Calculated band gap and mean nearest-neighbour distance for crystals of 5 elements

I ran rSCAN calculations in VASP for 11 crystals of 5 elements. The table gives their band gap and mean nearest-neighbour distance. Mean atomic mass needs no calculation here. The formula alone gives it.

```
crystal        structure  band gap (eV)  mean nearest-neighbour distance (Å)  mean atomic mass (u)
Mg2In2CdSiO8          Cm           2.00                                 1.92                  39.1
ScAlGaInN4            Pm           2.23                                 1.96                  39.1
Mg2Ge2SeC2S         Fmm2           0.78                                 2.13                  41.1
Ni2PtIrSi2Ge2         Pm           0.00                                 2.34                  88.3
Ni2PdPtSi2Ge2         Pm           0.00                                 2.35                  77.5
Ti4PdPt3Si3Sn        R3m           0.99                                 2.54                  90.5
Ti4PdPt3SiSn3        R3m           0.85                                 2.60                 105.6
NbW4MoSi8Ge4        Amm2           0.00                                 2.62                  80.0
BaSr2CaSb2O         I4mm           1.21                                 2.83                  87.5
Ca2Pb2BiSbS         I4mm           0.86                                 2.86                 122.5
Ba2Ca2BiSbS         I4mm           0.79                                 3.03                 102.5
```

With 0.78 eV and 0.79 eV, Mg2Ge2SeC2S and Ba2Ca2BiSbS are close in band gap. In mean nearest-neighbour distance they are not, at 2.13 Å against 3.03 Å. I see no clear relation between band gap and mean nearest-neighbour distance in this table. Averaged over the 4 crystals that contain germanium, the band gap is 0.20 eV. For the rest it is 1.28 eV.